The table below lists the band gap and effective hole mass of 6 crystals of space group C2/m, all calculated with PBE in SIESTA. Before these calculations, all structures were relaxed with PBEsol.

\begin{tabular}{lrr}
\hline
crystal & band gap (eV) & hole mass (mₑ) \\
\hline
Al4CdSnO8 & 0.6 & 1.383 \\
La4SeSO4 & 2.7 & 1.149 \\
Sc4AlInN6 & 0.9 & 0.496 \\
YSc4InN6 & 0.8 & 0.460 \\
Sc4GaN5 & 0.4 & 0.438 \\
Sc5Al2N7 & 0.3 & 0.403 \\
\hline
\end{tabular}

As a rule of thumb for this table, a larger band gap goes along with a larger effective hole mass, though not in every case. Sc4AlInN6 and Al4CdSnO8 break the pattern: Sc4AlInN6 has the larger band gap of the two (0.9 eV versus 0.6 eV), and still its effective hole mass (0.496 mₑ) is smaller than that of Al4CdSnO8 (1.383 mₑ). The band gap ranges from 0.3 eV for Sc5Al2N7 up to 2.7 eV for La4SeSO4.